### Calculated minimum direct gap and density of crystals of space group R3m

The table below lists the minimum direct gap and density of 8 crystals of space group R3m, which we calculate with PBE in Quantum ESPRESSO 7.5.

| crystal | minimum direct gap (eV) | density (g/cm³) |
|---|---|---|
| Ga3PO7 | 3.1 | 4.62 |
| Tl3AsS3 | 1.3 | 6.38 |
| Y3Sc3GaN7 | 1.0 | 5.36 |
| AlIn3P4 | 0.9 | 4.13 |
| SrSnS3 | 0.5 | 4.07 |
| GaAgSbCl | 0.4 | 4.72 |
| KBS2 | 0.4 | 2.32 |
| Cd4Te3Se | 0.3 | 5.45 |

The minimum direct gap ranges from 0.3 eV for Cd4Te3Se to 3.1 eV for Ga3PO7. The table shows no clear relation between the density and the minimum direct gap. The mean minimum direct gap is 1.5 eV among the 3 crystals that contain gallium and 0.7 eV among the others.